Surface energy and band gap for a set of films that contain indium

The table below lists the surface energy and band gap of 19 films that contain indium, calculated with PBEsol in the unnamed code.

| crystal | crystal structure | film | surface energy (J/m²) | band gap (eV) |
|---|---|---|---|---|
| La2InNi2(100) | P4/mbm | 3.8 Å | 1.09 | 0.00 |
| ScInS2(11-20) | P6_3/mmc | 9.2 Å | 0.68 | 0.90 |
| Nb8In(110) | I4/mmm | 13.9 Å | 2.69 | 0.00 |
| In4Te3O3(010) | Cm | 6.3 Å | 0.45 | 0.63 |
| Ga3InSbAs3(010) | Cm | 8.3 Å | 0.54 | 0.91 |
| In2BAs3(100) | Imm2 | 5.9 Å | 0.54 | 0.28 |
| InP(110) | zinc blende | 16.6 Å | 0.69 | 0.96 |
| ScInPdPt(110) | F-43m | 4.6 Å | 1.27 | 0.00 |
| InCdAgSe3(010) | Cm | 4.3 Å | 0.28 | 1.37 |
| EuIn2Bi2(10-10) | P-3m1 | 4.6 Å | 0.61 | 0.00 |
| ScIn3C3(11-20) | P-6m2 | 7.6 Å | −0.16 | 0.00 |
| Al2In2PN3(010) | Cm | 5.3 Å | 1.20 | 0.81 |
| Al2GaInN4(100) | I-4 | 4.6 Å | 2.28 | 0.83 |
| AlInSbN(11-20) | P3m1 | 5.8 Å | 0.43 | 0.00 |
| AlIn4Sb5(010) | Cm | 9.1 Å | 0.45 | 0.74 |
| Al3In2P5(100) | Imm2 | 6.0 Å | 0.91 | 0.58 |
| InCuO2(11-20) | R-3m | 5.0 Å | 1.01 | 0.39 |
| InBi(010) | Immm | 9.3 Å | 0.46 | 0.00 |
| GaInN2(010) | Cm | 6.7 Å | 1.50 | 0.91 |

The surface energy does not follow the band gap in any clear way here. The highest surface energy in the table belongs to Nb8In(110) and the lowest surface energy to ScIn3C3(11-20).